# Crystals of space group Fmmm: longitudinal speed of sound and Debye temperature

The table below holds 7 crystals of space group Fmmm. Its columns give the longitudinal speed of sound and Debye temperature. The values come from calculations with SevenNet-0 in SevenNet.

\begin{tabular}{lrr}
\hline
crystal & longitudinal speed of sound (km/s) & elastic Debye temperature (K) \\
\hline
Ti3Mn4Mo & 6.122 & 408.0 \\
Li2CuAuO2 & 3.920 & 289.6 \\
TiSiO4 & 8.305 & 396.6 \\
W2MoSi6 & 5.919 & 379.7 \\
Rb2Cu3S4 & 2.954 & 163.5 \\
TaW6 & 4.136 & 175.2 \\
Ti3NbMn4 & 6.540 & 411.8 \\
\hline
\end{tabular}

Crystals with a higher longitudinal speed of sound mostly have a higher Debye temperature as well. This is a tendency, not a strict rule. Compare TiSiO4 with Ti3Mn4Mo. The longitudinal speed of sound of TiSiO4 is higher, 8.305 km/s against 6.122 km/s. But the Debye temperature of TiSiO4 is lower, 396.6 K against 408.0 K. Split the table into two groups. The 3 crystals that contain titanium average 6.989 km/s in longitudinal speed of sound. The rest average 4.232 km/s.